Calculations with LDA, carried out in FLEUR, gave the minimum direct gaps of 9 crystals that contain aluminium shown in the table. Structural relaxation had been carried out beforehand with rev-vdW-DF2, and those structures were used without change. The values of mean atomic mass were taken from the formulas and were not part of the computed results.

| crystal | structure | minimum direct gap (eV) | mean atomic mass (u) |
|---|---|---|---|
| AlSiSe | R-3m | 1.3 | 44.68 |
| AlGe2SbSe5 | P3m1 | 0.5 | 76.54 |
| AlSiTe | R-3m | 1.1 | 60.89 |
| AlSbO3 | P4mm | 2.0 | 39.35 |
| AlN | P6_3/mmc | 2.6 | 20.49 |
| NbAlTe4 | I222 | 0.5 | 105.05 |
| AlSiS | R-3m | 1.2 | 29.04 |
| AlB3N4 | Pm | 3.5 | 14.43 |
| AlB2N3 | Cm | 3.4 | 15.10 |

The minimum direct gap showed no steady trend down the group, as the series AlSiS 1.2 eV, AlSiSe 1.3 eV, AlSiTe 1.1 eV illustrates. When the crystals were compared pairwise, the one with the larger minimum direct gap usually had the lower mean atomic mass. Compared with AlSiS, AlSiSe had a larger minimum direct gap (1.3 eV against 1.2 eV) but a higher mean atomic mass (44.68 u against 29.04 u), contrary to the trend.